**The mean nearest-neighbour distance, minimum optical phonon frequency, formation energy and maximum zone-centre phonon frequency without LO shift of crystals of space group Amm2**

What follows is a table of mean nearest-neighbour distance, minimum optical phonon frequency, formation energy and maximum zone-centre phonon frequency without LO shift for 10 crystals of space group Amm2, all of it calculated with PET-OMat-S in UPET 0.3.1.

```
crystal     mean nearest-neighbour distance (Å)  min. optical phonon at Γ (cm⁻¹)  formation energy (eV/atom)  max. phonon at Γ, no LO shift (cm⁻¹)
MnCrC2                                    1.772                           199.66                      0.3615                                 905.3
TiAl2CoPt2                                2.600                            87.05                     -0.7605                                 352.0
Fe3Ni5Pt4                                 2.548                            70.00                     -0.1760                                 240.3
TaCuS3                                    2.373                            57.28                     -0.4259                                 385.9
Ni2Pd4Ge3                                 2.495                            54.52                     -0.3837                                 258.2
ZrTa7Si8                                  2.659                            48.15                     -0.2963                                 403.7
LaHfCoAu                                  2.624                            13.65                     -0.3051                                 152.1
KLuHf2Se6                                 2.702                           -52.30                     -1.2199                                 253.3
Ru3CN2                                    1.965                          -151.72                      0.6568                                 690.8
YAlInN3                                   2.159                          -309.98                     -0.6858                                 633.8
```

The formation energy tells me little about the minimum optical phonon frequency here. The two do not seem to be related in any clear way. MnCrC2 has the highest minimum optical phonon frequency here (199.66 cm⁻¹), while YAlInN3 sits at the other end with -309.98 cm⁻¹. I list imaginary frequencies as negative numbers in the table. Wherever one appears, the structure is not stable as it stands.